# Point defects in crystals that contain selenium compared by gap between filled and empty levels and defect formation energy

The table lists the gap between filled and empty levels and defect formation energy of 10 point defects in crystals that contain selenium, all calculated with PBEsol in Quantum ESPRESSO 7.5.

```
crystal       crystal structure                                                                       defect  gap between filled and empty levels (eV)  defect formation energy (eV)
ZnCdSe2                     R3m                                                 Zn vacancy, cell of 27 atoms                                      0.00                         3.167
Bi2Sb2Te3Se3                  –                     Se-on-Sb antisite (3-fold site), sheet, cell of 20 atoms                                      0.00                         1.255
Ga2CuAgSe4                  I-4                                                 Ag vacancy, cell of 31 atoms                                      0.00                         0.526
La2SeO2                    C2/m        La vacancy, +1% biaxial strain in the (10-10) plane, cell of 29 atoms                                      0.00                        10.440
Be3CdSe3S                   R3m                                           Cd-on-S antisite, cell of 32 atoms                                      0.30                         4.877
Cd5Te4Se                    R3m                                            Te interstitial, cell of 31 atoms                                      0.57                         1.371
Cd2SeS                    P-4m2  S-on-Se antisite, +1.5% biaxial strain in the (001) plane, cell of 32 atoms                                      0.62                        -0.129
ZnCd2SeS2                  P3m1                                                 Se vacancy, cell of 23 atoms                                      1.24                         2.099
ZnBe3SeO3                    Pm                                            Zn interstitial, cell of 33 atoms                                      1.40                         1.909
CsYCdSe3                   Cmcm                                   Se vacancy (4-fold site), cell of 35 atoms                                      1.71                         2.375
```

In this table, the defect formation energy and the gap between filled and empty levels show no clear relation. These are neutral defects. Their energies use the pure elements as the reservoir for exchanged atoms.